### Band gap and volume per atom of crystals of space group Imma that contain nitrogen

The table below collects the band gap and volume per atom for 8 crystals of space group Imma that contain nitrogen, computed with PBE in VASP.

| crystal | band gap (eV) | volume per atom (Å³) |
|---|---|---|
| TiMoN | 0.00 | 12.1 |
| Nb2CN | 0.00 | 11.1 |
| TiNbN2 | 0.00 | 10.4 |
| Sc3GaN4 | 0.36 | 11.2 |
| Sc2AlInN4 | 0.76 | 11.2 |
| Si2GeN4 | 1.85 | 9.0 |
| CaMgHN | 1.86 | 13.7 |
| Ge2SiN4 | 2.32 | 9.6 |

Sorting these crystals by volume per atom tells us nothing clear about their band gap. If we look down the volume per atom column, CaMgHN has the largest volume per atom, 13.7 Å³, while Si2GeN4 has the smallest volume per atom, 9.0 Å³. Keep in mind that PBE tends to give band gaps smaller than the measured values.